## Change in volume per atom and distance to the site's neighbours for a set of point defects in crystals that contain gallium

Below are the change in volume per atom and distance to the site's neighbours of 10 point defects in crystals that contain gallium. All values come from PBE calculations run in VASP.

| crystal | crystal structure | defect | change in volume (%) | mean distance to neighbours (Å) |
|---|---|---|---|---|
| GaSb | zinc blende | 12.5% Ge | -2.944 | 2.508 |
| Al3Ga3SbAs5 | P3m1 | 11.1% Ge | 0.606 | 2.607 |
| Al3GaP2N2 | Pm | Ge-doped, cell of 32 atoms | 0.663 | 2.422 |
| Al2GaInSb4 | P-4m2 | Ge-doped, cell of 32 atoms | 0.808 | 2.765 |
| Al2GaP3 | P3m1 | 8.33% Si | 0.869 | 2.430 |
| AlGa2In3P6 | P3m1 | Hg-doped, cell of 36 atoms | 0.960 | 2.576 |
| YScGa4N6 | Cm | 16.7% C | 1.496 | 2.218 |
| Ga2InAsP2 | I-4m2 | Te-doped, cell of 30 atoms | 2.766 | 2.726 |
| AlGaInAs3 | P3m1 | Sn-doped, cell of 24 atoms | 3.091 | 2.701 |
| Li2AlGaO4 | C222_1 | Sn-doped, cell of 32 atoms | 3.402 | 2.089 |

For change in volume per atom, the range runs from -2.944 % for GaSb with 12.5% Ge up to 3.402 % for Sn-doped Li2AlGaO4. No clear connection between change in volume per atom and distance to the site's neighbours appears in these results.